# Table of distance to the site's neighbours and change in volume per atom for point defects in crystals that contain silicon

Here you'll find 16 point defects in crystals that contain silicon. For each, the distance to the site's neighbours and change in volume per atom were calculated with r2SCAN in the unnamed plane-wave code.

```
crystal	crystal structure	defect	mean distance to neighbours (Å)	change in volume (%)
RuSi	P2_13	Os-doped, cell of 32 atoms	2.700	0.21
Ti4Si3Ge	Fmmm	Zr-doped, cell of 32 atoms	2.847	1.62
Mg2Si2AsP3	C2	Te-doped, cell of 64 atoms	2.713	0.56
TiPt3Si4	Pm	As-doped, cell of 32 atoms	2.686	0.94
Ti2NiPtSi2	Pmn2_1	Pd-doped, cell of 24 atoms	2.704	-0.08
BaSi2	CdI2 type	16.7% Sc	3.057	-4.98
ZrSi2	Cmcm	12.5% Ge	2.728	1.08
Si10GeC	Cm	Mg-doped, cell of 36 atoms	2.568	1.11
SiGe3O8	C2/m	Sb-doped, cell of 48 atoms	1.994	4.27
Si2GeSnC2	P3m1	25% Ga	2.286	-0.35
Si2Ge2SnC	Cm	N-doped, cell of 36 atoms	1.893	0.01
Co3IrSi4	R3	12.5% Ge	2.621	1.44
NbSiC2	P3m1	N-doped, cell of 32 atoms	1.932	-0.68
Si2Sn	Cm	Ga-doped, cell of 36 atoms	2.472	-1.47
ZrTi2NbSi8	Cm	Sb-doped, cell of 48 atoms	2.662	1.73
Ti3VSi2Ge2	Pmmm	In-doped, cell of 32 atoms	2.821	1.18
```

At 4.27 %, the change in volume per atom of Sb-doped SiGe3O8 is the largest change in volume per atom here. The smallest change in volume per atom is that of BaSi2 with 16.7% Sc, at −4.98 %. In this table, the change in volume per atom and the distance to the site's neighbours don't seem to be related in any clear way.